Maximum zone-centre phonon frequency without LO shift, mean nearest-neighbour distance, minimum optical phonon frequency and minimum direct gap of crystals of three elements

The table lists the maximum zone-centre phonon frequency without LO shift, mean nearest-neighbour distance, minimum optical phonon frequency and minimum direct gap of 13 crystals of three elements, calculated with PBEsol in the unnamed code.

| crystal | max. phonon at Γ, no LO shift (cm⁻¹) | mean nearest-neighbour distance (Å) | min. optical phonon at Γ (cm⁻¹) | minimum direct gap (eV) |
|---|---|---|---|---|
| Li2BrCl (P3m1) | 368.7 | 2.390 | 57.44 | 5.030 |
| LaNbO4 (I4_1/a) | 791.7 | 1.969 | 78.87 | 4.253 |
| TiZnO3 (R-3) | 688.1 | 1.898 | 135.28 | 3.093 |
| ZrTi3O8 (P2) | 793.5 | 1.888 | 121.37 | 2.792 |
| Al2CoO4 (spinel) | 751.5 | 1.920 | 188.71 | 0.892 |
| LuTaO4 (P2_1) | 787.7 | 2.026 | 113.48 | 3.323 |
| GaAlAs2 (Pmn2_1) | 353.1 | 2.451 | 58.75 | 1.019 |
| ZrCdO3 (R3c) | 738.6 | 2.086 | 86.01 | 2.616 |
| Ti3N2O3 (Cmcm) | 727.4 | 1.951 | 128.03 | 1.589 |
| GaCuS2 (I-42d) | 356.4 | 2.274 | 83.63 | 0.803 |
| HfSiO4 (I4_1/a) | 878.0 | 1.736 | 148.64 | 4.998 |
| WMoO6 (P4/mmm) | 992.9 | 1.895 | -395.49 | 0.213 |
| MgNb2S4 (Pnnm) | 434.5 | 2.466 | 58.07 | 0.908 |

With 2.466 Å, MgNb2S4 shows the largest mean nearest-neighbour distance of the crystals listed, whereas HfSiO4 shows the smallest mean nearest-neighbour distance, 1.736 Å. Crystals with a higher maximum zone-centre phonon frequency without LO shift tend to have a smaller mean nearest-neighbour distance. Comparing LuTaO4 with TiZnO3 gives a counterexample. The maximum zone-centre phonon frequency without LO shift of LuTaO4 (787.7 cm⁻¹) exceeds that of TiZnO3 (688.1 cm⁻¹), while the mean nearest-neighbour distance of LuTaO4 (2.026 Å) is larger than that of TiZnO3 (1.898 Å). Imaginary phonon frequencies are listed in the table as negative values. Each such entry indicates that the structure is not stable in this form.